### Minimum optical phonon frequency, entropy at 298 K, lattice parameter b and lattice parameter a across a set of crystals of space group Pnma that contain silicon

For 16 crystals of space group Pnma that contain silicon, we calculated the minimum optical phonon frequency, entropy at 298 K, lattice parameter b and lattice parameter a with PBEsol in VASP 6.6.1, and the results are listed in the table.

```
crystal  min. optical phonon at Γ (cm⁻¹)  entropy at 298 K (J/(K·mol of atoms))  b (Å)   a (Å)
TiCoSi                            129.87                                     23  3.675  6.0560
ZrSi                              150.41                                     24  3.774  6.9489
ZrNiSi                            143.05                                     26  3.778  6.4251
TiPtSi                             77.47                                     27  3.779  6.3020
HfFeSi                            103.80                                     27  3.947  6.2946
ZrPdSi                            109.98                                     27  3.871  6.5831
HfNiSi                            109.33                                     28  3.754  6.3618
NbPdSi                            108.01                                     28  3.744  6.4036
ZrPtSi                             79.65                                     29  3.891  6.5780
HfWSi                              98.22                                     29  3.471  6.8893
HfRuSi                             89.60                                     30  4.037  6.3585
HfPdSi                            104.48                                     30  3.853  6.5187
TaPdSi                             84.45                                     30  3.730  6.3983
TaPtSi                             59.36                                     33  3.806  6.3879
LuPtSi                             82.48                                     36  4.212  6.7697
Ba2Si                              37.56                                     47  5.300  8.3448
```

As a rule, the crystals with a higher entropy at 298 K have a lower minimum optical phonon frequency, though the rule is not strict. The tendency does not hold everywhere. Take HfPdSi and TiPtSi: HfPdSi has the higher entropy at 298 K, 30 J/(K·mol of atoms) against 27 J/(K·mol of atoms), but its minimum optical phonon frequency of 104.48 cm⁻¹ is higher than the 77.47 cm⁻¹ of TiPtSi. Of all the crystals listed, Ba2Si has the highest entropy at 298 K (47 J/(K·mol of atoms)) and TiCoSi the lowest (23 J/(K·mol of atoms)). Going down a group changes one element at a time in ZrNiSi 26 J/(K·mol of atoms), ZrPdSi 27 J/(K·mol of atoms), ZrPtSi 29 J/(K·mol of atoms), and the entropy at 298 K increases at every step.